## Calculated values: densities of states near the Fermi level of crystals that contain mercury

The following table gives calculated densities of states near the Fermi level for 13 crystals that contain mercury. The calculations used PBEsol as implemented in Elk. The mean atomic mass is given by the composition alone and requires no calculation of the crystal.

| crystal | structure | mean atomic mass (u) | DOS within 0.2 eV of the Fermi level (states/eV per atom) |
|---|---|---|---|
| NaHgH3 | cubic perovskite | 45 | 0.114 |
| AgHgN | P-6m2 | 107 | 0.117 |
| RbHgH3 | cubic perovskite | 58 | 0.126 |
| AgHgH3 | cubic perovskite | 62 | 0.204 |
| AgHg2F3 | P-3m1 | 94 | 0.269 |
| AgHg | CsCl type | 154 | 0.281 |
| LiHg | CsCl type | 104 | 0.298 |
| TaHg3 | Cu3Au type | 196 | 0.318 |
| AuHgH3 | cubic perovskite | 80 | 0.391 |
| NiHg3 | Cu3Au type | 165 | 0.482 |
| HgTe | rock salt | 164 | 0.557 |
| NiHg | CsCl type | 130 | 0.603 |
| ZrHg3 | Cu3Au type | 173 | 0.848 |

The density of states near the Fermi level and the mean atomic mass tend to rise together in this table. One departure from the trend concerns NiHg and TaHg3. The density of states near the Fermi level is 0.603 states/eV per atom for NiHg and 0.318 states/eV per atom for TaHg3, while the mean atomic mass is 130 u and 196 u respectively, so the mean atomic mass of NiHg is lower.